# Formation energy and mean nearest-neighbour distance of crystals of space group I4/mmm that contain oxygen

Listed: formation energy and mean nearest-neighbour distance of 11 crystals of space group I4/mmm that contain oxygen, computed with LDA in SIESTA.

| crystal | formation energy (eV/atom) | mean nearest-neighbour distance (Å) |
|---|---|---|
| HfSn2O6 | −2.50 | 2.1850 |
| Ba2NbO4 | −3.37 | 2.1990 |
| Ba3Y2O5F2 | −3.77 | 2.3485 |
| Ba3Zr2O7 | −3.69 | 2.2357 |
| Ta2O5 | −3.09 | 1.8868 |
| W2S5O | −0.60 | 2.1508 |
| Y2SeO2 | −3.46 | 2.3975 |
| Ca4As2O | −2.00 | 2.5164 |
| HfTi2O6 | −3.53 | 2.0829 |
| Li2Nb2PbO7 | −2.71 | 2.0219 |
| Zn3Cu2Cl2O4 | −0.99 | 2.1005 |

No clear relation between the formation energy and the mean nearest-neighbour distance is seen in this table. The mean nearest-neighbour distance ranges from 1.8868 Å for Ta2O5 to 2.5164 Å for Ca4As2O.